## A table of shear modulus, Debye temperature, minimum direct gap and longitudinal speed of sound for crystals of three elements

The table below lists the shear modulus, Debye temperature, minimum direct gap and longitudinal speed of sound of 11 crystals of three elements, all calculated with PBE in the unnamed plane-wave code.

<table>
<tr><th>crystal</th><th>shear modulus (GPa)</th><th>elastic Debye temperature (K)</th><th>minimum direct gap (eV)</th><th>longitudinal speed of sound (km/s)</th></tr>
<tr><td>HfSe2O6 (P2_1/c)</td><td>18.32</td><td>253</td><td>4.25</td><td>3.34</td></tr>
<tr><td>Hf2N2O (Imm2)</td><td>22.30</td><td>227</td><td>3.12</td><td>3.96</td></tr>
<tr><td>GaAlSb2 (Pmn2_1)</td><td>29.24</td><td>265</td><td>0.45</td><td>4.28</td></tr>
<tr><td>CdCO3 (R-3c)</td><td>31.85</td><td>377</td><td>3.61</td><td>5.25</td></tr>
<tr><td>Mg3HgO4 (P2/m)</td><td>56.77</td><td>448</td><td>0.20</td><td>5.79</td></tr>
<tr><td>Ge2N2O (Cmc2_1)</td><td>59.39</td><td>498</td><td>2.69</td><td>6.02</td></tr>
<tr><td>ZrHfO4 (C2/m)</td><td>43.71</td><td>361</td><td>4.33</td><td>6.05</td></tr>
<tr><td>Be3PbO4 (P-62c)</td><td>66.05</td><td>509</td><td>3.47</td><td>6.23</td></tr>
<tr><td>Mg2SnO4 (Imma)</td><td>67.51</td><td>556</td><td>2.58</td><td>6.93</td></tr>
<tr><td>AlHO2 (Pmn2_1)</td><td>129.75</td><td>1041</td><td>5.65</td><td>9.73</td></tr>
<tr><td>Sc3Al2N5 (Immm)</td><td>148.75</td><td>904</td><td>1.13</td><td>9.94</td></tr>
</table>

At the top end of the shear modulus range sits Sc3Al2N5 with 148.75 GPa, and at the bottom end sits HfSe2O6 with 18.32 GPa. In most cases, the crystals with a higher longitudinal speed of sound also show a higher shear modulus.

Exceptions exist. For ZrHfO4, the longitudinal speed of sound is 6.05 km/s and the shear modulus 43.71 GPa, for Mg3HgO4 they are 5.79 km/s and 56.77 GPa, so the longitudinal speed of sound of ZrHfO4 is higher while its shear modulus is lower. On average, the shear modulus is 102.58 GPa for the 3 crystals that contain aluminium, and 45.74 GPa for the others.